**Calculated change in volume per atom, distance to the site's neighbours, substitution energy and density of states near the Fermi level of tin-doped crystals**

Here we have 6 tin-doped crystals. For each one, the change in volume per atom, distance to the site's neighbours, substitution energy and density of states near the Fermi level were calculated with PBEsol in the unnamed plane-wave code.

```
crystal    crystal structure                      defect  change in volume (%)  mean distance to neighbours (Å)  substitution energy (eV)  DOS within 0.4 eV of the Fermi level (states/eV per atom)
BaGa2                 P4/nmm  Sn-doped, cell of 24 atoms                  1.52                           2.8698                     -0.22                                                       0.32
Ga3In5Ir4              P-43m  Sn-doped, cell of 24 atoms                  1.34                           2.6945                     -0.05                                                       0.46
InTe               rock salt  Sn-doped, cell of 32 atoms                  0.42                           3.1001                      0.12                                                       0.43
GaCuSe2                 P3m1  Sn-doped, cell of 36 atoms                  0.90                           2.8951                      0.64                                                       0.16
TiSiGe                  F222  Sn-doped, cell of 36 atoms                  1.93                           2.8028                      0.94                                                       0.38
TiNiSi                  Pnma  Sn-doped, cell of 24 atoms                  3.23                           2.6033                      1.97                                                       0.57
```

Sn-doped TiNiSi has the largest change in volume per atom here, 3.23 %. Sn-doped InTe has the smallest, 0.42 %. Put the distance to the site's neighbours next to the change in volume per atom. Where the distance to the site's neighbours is larger, the change in volume per atom is mostly smaller. Compare Sn-doped BaGa2 with Sn-doped Ga3In5Ir4. The distance to the site's neighbours is 2.8698 Å for Sn-doped BaGa2 and 2.6945 Å for Sn-doped Ga3In5Ir4. The change in volume per atom is 1.52 % for Sn-doped BaGa2 and 1.34 % for Sn-doped Ga3In5Ir4. So here the trend breaks, since the change in volume per atom of Sn-doped BaGa2 is larger.

These are neutral defects. Their energies count atoms as exchanged with the pure elements.